### Poisson's ratio, elastic constant C12, maximum zone-centre phonon frequency without LO shift and minimum optical phonon frequency of crystals that contain antimony

The Poisson's ratio, elastic constant C12, maximum zone-centre phonon frequency without LO shift and minimum optical phonon frequency in the following table were computed in SevenNet with SevenNet-0+D3(BJ), for 13 crystals that contain antimony.

| crystal | structure | Poisson's ratio | C12 (GPa) | max. phonon at Γ, no LO shift (cm⁻¹) | min. optical phonon at Γ (cm⁻¹) |
|---|---|---|---|---|---|
| Sb2Te3 | R-3m | 0.3713 | 31.1 | 168 | 44.20 |
| ScSb3Te3Se3 | R3m | 0.3750 | 31.2 | 222 | 14.72 |
| Sb2Se3 | R-3m | 0.3559 | 31.4 | 188 | 38.84 |
| Bi3SbS6 | R3m | 0.3263 | 31.8 | 262 | 16.07 |
| BiSb3Te3Se3 | R3m | 0.3725 | 33.0 | 171 | 15.34 |
| Bi3SbSe6 | R3m | 0.3534 | 34.8 | 176 | 18.09 |
| BiSbTeSe2 | R3m | 0.3503 | 35.0 | 175 | 38.85 |
| Ca4SbAsO | I4mm | 0.3057 | 36.5 | 318 | 72.24 |
| Sb2S3 | R-3m | 0.3602 | 36.9 | 299 | 41.23 |
| SbAsTeSe2 | R3m | 0.3869 | 39.2 | 192 | 39.39 |
| AlGa3Sb2As2 | P3m1 | 0.3448 | 42.8 | 291 | 31.32 |
| Al4GaSb2P3 | R3m | 0.3492 | 49.5 | 443 | 29.76 |
| TaPbSbO6 | F-43m | 0.3537 | 90.2 | 882 | -82.39 |

TaPbSbO6 has the highest elastic constant C12 in the table, 90.2 GPa, and Sb2Te3 the lowest, 31.1 GPa. There is a general tendency for the maximum zone-centre phonon frequency without LO shift and the elastic constant C12 to rise together, though not in every case. ScSb3Te3Se3 and BiSbTeSe2 go against this. The maximum zone-centre phonon frequency without LO shift of ScSb3Te3Se3 is higher (222 cm⁻¹ against 175 cm⁻¹), but its elastic constant C12 is lower than that of BiSbTeSe2 (31.2 GPa against 35.0 GPa). The same happens with Sb2Se3 and BiSb3Te3Se3. Although Sb2Se3 has a higher maximum zone-centre phonon frequency without LO shift than BiSb3Te3Se3 (188 cm⁻¹ versus 171 cm⁻¹), it has an elastic constant C12 of 31.4 GPa, which is lower than the 33.0 GPa found for BiSb3Te3Se3. In the series Sb2S3 36.9 GPa, Sb2Se3 31.4 GPa, Sb2Te3 31.1 GPa, only one element changes, moving down a group of the periodic table, and the elastic constant C12 falls at every step. The table lists imaginary phonon frequencies as negative numbers. Any such entry shows that the crystal is not stable in the structure used.